## Crystals that contain molybdenum: computed volume per atom and density

The table lists volume per atom and density for 13 crystals that contain molybdenum, calculated at the PBE level with VASP. Unlike the other columns, the mean atomic mass follows directly from the formula.

```
crystal             volume per atom (Å³)  density (g/cm³)  mean atomic mass (u)
MoH4 (P4/mmm)                        8.1             4.08                    20
Mo2Cl3 (P-3m1)                      22.3             4.44                    60
Ti3MoSi8 (P4/mmm)                   14.1             4.55                    39
MoSi5 (F-43m)                       14.2             4.61                    39
MoSe3 (P-62m)                       29.2             4.73                    83
Zr3MoC (Pm-3m)                      24.2             5.24                    76
Mo3Si4 (Pm-3m)                      17.3             5.49                    57
MoGe5 (P4/mmm)                      18.2             6.97                    77
Mo3Si (F-43m)                       18.6             7.03                    79
GaMo (P-43m)                        18.3             7.53                    83
PtMoTe3 (Cmmm)                      28.1             7.97                   135
MoSb3 (Cu3Au type)                  23.2             8.26                   115
Mo2Sn (I4/mmm)                      17.3             9.93                   104
```

The densities span 4.08 g/cm³ (MoH4) to 9.93 g/cm³ (Mo2Sn). The density tends to follow the mean atomic mass: a higher mean atomic mass usually comes with a higher density. MoSe3 and MoGe5 go against this tendency: MoSe3 has the higher mean atomic mass (83 u against 77 u), yet its density is lower (4.73 g/cm³ against 6.97 g/cm³). MoSe3 has heavier atoms than MoGe5, yet it is less dense. Its volume per atom of 29.2 Å³, against 18.2 Å³ for MoGe5, explains this, because density is mean atomic mass divided by volume per atom.